Minimum direct gap and effective hole mass of crystals that contain antimony

The minimum direct gap and effective hole mass given here for 9 crystals that contain antimony come from PBE calculations in VASP.

```
crystal           minimum direct gap (eV)  hole mass (mₑ)
Al5Sb4As (Imm2)                     0.918           0.313
Al8In2Sb5P5 (Cm)                    0.535           0.324
ScAl2GaSb4 (Cm)                     0.744           0.358
Sr2NbSbO6 (Pmm2)                    1.442           0.835
Ag6BiSbSe6 (R3)                     1.208           0.474
V3Sb3N8 (Pm)                        0.770           0.755
AgSbS2 (R3m)                        1.043           0.645
KSbSe2 (P2/c)                       1.254           1.379
LaAl2SbO6 (R32)                     1.858           1.149
```

The minimum direct gap mostly follows the effective hole mass, being larger in crystals whose effective hole mass is larger. The tendency fails for ScAl2GaSb4 compared with Al5Sb4As: effective hole mass 0.358 mₑ against 0.313 mₑ, yet minimum direct gap 0.744 eV against 0.918 eV, so its minimum direct gap is smaller despite its larger effective hole mass. The effective hole mass ranges from 0.313 mₑ for Al5Sb4As to 1.379 mₑ for KSbSe2.